The 16 crystals of space group Pm in the table are listed with their minimum direct gaps. These were obtained from calculations with PBE in GPAW. The mean atomic mass is not a calculated result. It follows from the formula.

```json
[
  {"crystal": "YGaH2O4", "mean atomic mass (u)": 28, "minimum direct gap (eV)": 3.159},
  {"crystal": "Mg3Zn5S8", "mean atomic mass (u)": 41, "minimum direct gap (eV)": 2.411},
  {"crystal": "MgSnO2", "mean atomic mass (u)": 44, "minimum direct gap (eV)": 2.090},
  {"crystal": "HfSiGeN4", "mean atomic mass (u)": 48, "minimum direct gap (eV)": 2.080},
  {"crystal": "Mg3Zn5Te8", "mean atomic mass (u)": 89, "minimum direct gap (eV)": 1.437},
  {"crystal": "Si2Ge3PbN8", "mean atomic mass (u)": 42, "minimum direct gap (eV)": 1.226},
  {"crystal": "AlGa2InP4", "mean atomic mass (u)": 51, "minimum direct gap (eV)": 1.115},
  {"crystal": "Na2SbH2Cl", "mean atomic mass (u)": 34, "minimum direct gap (eV)": 0.823},
  {"crystal": "V3B3N8", "mean atomic mass (u)": 21, "minimum direct gap (eV)": 0.803},
  {"crystal": "V3Bi3N8", "mean atomic mass (u)": 64, "minimum direct gap (eV)": 0.779},
  {"crystal": "V3Sb3N8", "mean atomic mass (u)": 45, "minimum direct gap (eV)": 0.769},
  {"crystal": "Sn2TeS", "mean atomic mass (u)": 99, "minimum direct gap (eV)": 0.580},
  {"crystal": "NbBiTe5", "mean atomic mass (u)": 134, "minimum direct gap (eV)": 0.573},
  {"crystal": "Sb2Te2Se", "mean atomic mass (u)": 116, "minimum direct gap (eV)": 0.300},
  {"crystal": "Al4In4SbAs7", "mean atomic mass (u)": 76, "minimum direct gap (eV)": 0.282},
  {"crystal": "Sn2Pb2Te2SeS", "mean atomic mass (u)": 127, "minimum direct gap (eV)": 0.255}
]
```

Highest value of minimum direct gap: YGaH2O4, 3.159 eV. Lowest value: Sn2Pb2Te2SeS, 0.255 eV. In most cases, a crystal whose mean atomic mass is higher has a smaller minimum direct gap.

MgSnO2 and V3B3N8 run against this tendency. MgSnO2 has the higher mean atomic mass, 44 u against 21 u, but its minimum direct gap, 2.090 eV, is larger than the 0.803 eV of V3B3N8. Of the crystals in the table, 3 contain magnesium. Their mean minimum direct gap is 1.979 eV, against 0.980 eV for the remaining ones.